## A table of calculated density of states near the Fermi level and substitution energy for iodine-doped crystals

The table lists the density of states near the Fermi level and substitution energy of 7 iodine-doped crystals, calculated with rev-vdW-DF2 in Quantum ESPRESSO.

<table>
<tr><th>crystal</th><th>crystal structure</th><th>defect</th><th>DOS within 0.4 eV of the Fermi level (states/eV per atom)</th><th>substitution energy (eV)</th></tr>
<tr><td>TaWS4</td><td>P-6m2</td><td>I-doped, cell of 24 atoms</td><td>0.254</td><td>0.62</td></tr>
<tr><td>TaWSe4</td><td>P-6m2</td><td>I-doped, cell of 24 atoms</td><td>0.264</td><td>0.07</td></tr>
<tr><td>ZrHf2Te2Se4</td><td>P3m1</td><td>I-doped, cell of 36 atoms</td><td>0.293</td><td>0.42</td></tr>
<tr><td>NbMoSe2S2</td><td>P3m1</td><td>I-doped, cell of 24 atoms</td><td>0.315</td><td>0.00</td></tr>
<tr><td>Pd2Se3S</td><td>P2_1</td><td>I-doped, cell of 24 atoms</td><td>0.358</td><td>0.81</td></tr>
<tr><td>TaPtSe4</td><td>P-3m1</td><td>I-doped, cell of 24 atoms</td><td>0.442</td><td>0.69</td></tr>
<tr><td>TiMoTe4</td><td>P-6m2</td><td>I-doped, cell of 24 atoms</td><td>0.461</td><td>0.15</td></tr>
</table>

The density of states near the Fermi level ranged from 0.254 states/eV per atom for I-doped TaWS4 to 0.461 states/eV per atom for I-doped TiMoTe4. Within this set of crystals, the density of states near the Fermi level showed no clear dependence on the substitution energy.

Defect energies were computed for neutral defects, taking the pure elements as the reservoir for exchanged atoms.